# Ionisation energy, electron affinity, minimum direct gap and mean nearest-neighbour distance of films with (110) faces from calculation

The table lists the ionisation energy, electron affinity, minimum direct gap and mean nearest-neighbour distance of 9 films with (110) faces, calculated with PBE in Quantum ESPRESSO.

```
crystal	crystal structure	film	ionisation energy (eV)	electron affinity (eV)	minimum direct gap (eV)	mean nearest-neighbour distance (Å)
CsKF2(110)	P4/mmm	5.8 Å	5.188	0.846	4.34	2.73
CsCl(110)	rock salt	17.5 Å	5.463	1.276	4.19	3.46
In2SbP(110)	–	8 Å, Sb at the surface	4.278	3.650	0.63	2.61
AlSb(110)	zinc blende	4.4 Å	5.128	3.700	1.57	2.64
AlP(110)	zinc blende	7.8 Å	5.777	4.323	1.81	2.35
CdS(110)	zinc blende	8.3 Å	6.010	4.371	1.64	2.51
SnS2(110)	I-42d	8.7 Å	6.573	5.032	1.55	2.36
TiO2(110)	rutile	6.6 Å	7.460	5.090	2.37	1.86
SnSiO4(110)	I4_1/amd	4.6 Å	7.894	6.115	1.78	1.75
```

The mean nearest-neighbour distance is largest for CsCl(110) (3.46 Å) and smallest for SnSiO4(110) (1.75 Å). Crystals with a larger electron affinity tend to have a smaller mean nearest-neighbour distance. CsCl(110) departs from this trend. Its electron affinity is larger than that of CsKF2(110) (1.276 eV against 0.846 eV), yet its mean nearest-neighbour distance is larger (3.46 Å against 2.73 Å).